Table of density of states near the Fermi level and distance to the site's neighbours for vanadium-doped crystals

We calculated the density of states near the Fermi level and distance to the site's neighbours of 14 vanadium-doped crystals with rev-vdW-DF2 in VASP 6.6.1, and the table summarizes the results.

```json
[
  {"crystal": "TiTe2", "crystal structure": "CdI2 type", "defect": "V-doped, cell of 27 atoms", "DOS within 0.4 eV of the Fermi level (states/eV per atom)": 0.57, "mean distance to neighbours (Å)": 2.737},
  {"crystal": "ZrWTe2Se2", "crystal structure": "P3m1", "defect": "V-doped, cell of 24 atoms", "DOS within 0.4 eV of the Fermi level (states/eV per atom)": 0.42, "mean distance to neighbours (Å)": 2.663},
  {"crystal": "TiPbSe2S2", "crystal structure": "P3m1", "defect": "V-doped, cell of 24 atoms", "DOS within 0.4 eV of the Fermi level (states/eV per atom)": 0.48, "mean distance to neighbours (Å)": 2.433},
  {"crystal": "HfMoTeSe3", "crystal structure": "P3m1", "defect": "V-doped, cell of 24 atoms", "DOS within 0.4 eV of the Fermi level (states/eV per atom)": 0.55, "mean distance to neighbours (Å)": 2.534},
  {"crystal": "ZrPt2Se6", "crystal structure": "P-3m1", "defect": "V-doped, cell of 36 atoms", "DOS within 0.4 eV of the Fermi level (states/eV per atom)": 0.25, "mean distance to neighbours (Å)": 2.592},
  {"crystal": "PtSe2", "crystal structure": "CdI2 type", "defect": "V-doped, +1.5% biaxial strain in the (0001) plane, cell of 27 atoms", "DOS within 0.4 eV of the Fermi level (states/eV per atom)": 0.36, "mean distance to neighbours (Å)": 2.537},
  {"crystal": "TiMoSe4", "crystal structure": "P-6m2", "defect": "V-doped, cell of 24 atoms", "DOS within 0.4 eV of the Fermi level (states/eV per atom)": 0.47, "mean distance to neighbours (Å)": 2.509},
  {"crystal": "TaWTe4", "crystal structure": "P-6m2", "defect": "V-doped, cell of 24 atoms", "DOS within 0.4 eV of the Fermi level (states/eV per atom)": 0.40, "mean distance to neighbours (Å)": 2.750},
  {"crystal": "TiMoTe4", "crystal structure": "P-6m2", "defect": "V-doped, cell of 24 atoms", "DOS within 0.4 eV of the Fermi level (states/eV per atom)": 0.59, "mean distance to neighbours (Å)": 2.709},
  {"crystal": "TaWTeS3", "crystal structure": "P3m1", "defect": "V-doped, cell of 24 atoms", "DOS within 0.4 eV of the Fermi level (states/eV per atom)": 0.47, "mean distance to neighbours (Å)": 2.403},
  {"crystal": "HfWTe3S", "crystal structure": "P3m1", "defect": "V-doped, cell of 24 atoms", "DOS within 0.4 eV of the Fermi level (states/eV per atom)": 0.53, "mean distance to neighbours (Å)": 2.456},
  {"crystal": "NbMoSe2S2", "crystal structure": "P-6m2", "defect": "V-doped, cell of 24 atoms", "DOS within 0.4 eV of the Fermi level (states/eV per atom)": 0.61, "mean distance to neighbours (Å)": 2.494},
  {"crystal": "TiMoS4", "crystal structure": "P-6m2", "defect": "V-doped, cell of 24 atoms", "DOS within 0.4 eV of the Fermi level (states/eV per atom)": 0.29, "mean distance to neighbours (Å)": 2.361},
  {"crystal": "ZrPtSe2S2", "crystal structure": "P3m1", "defect": "V-doped, cell of 24 atoms", "DOS within 0.4 eV of the Fermi level (states/eV per atom)": 0.26, "mean distance to neighbours (Å)": 2.504}
]
```

Knowing the distance to the site's neighbours of a crystal in this table tells you little about its density of states near the Fermi level. The distance to the site's neighbours ranges from 2.361 Å for V-doped TiMoS4 to 2.750 Å for V-doped TaWTe4. The mean distance to the site's neighbours is 2.442 Å for the 6 crystals that contain sulfur and 2.629 Å for all others.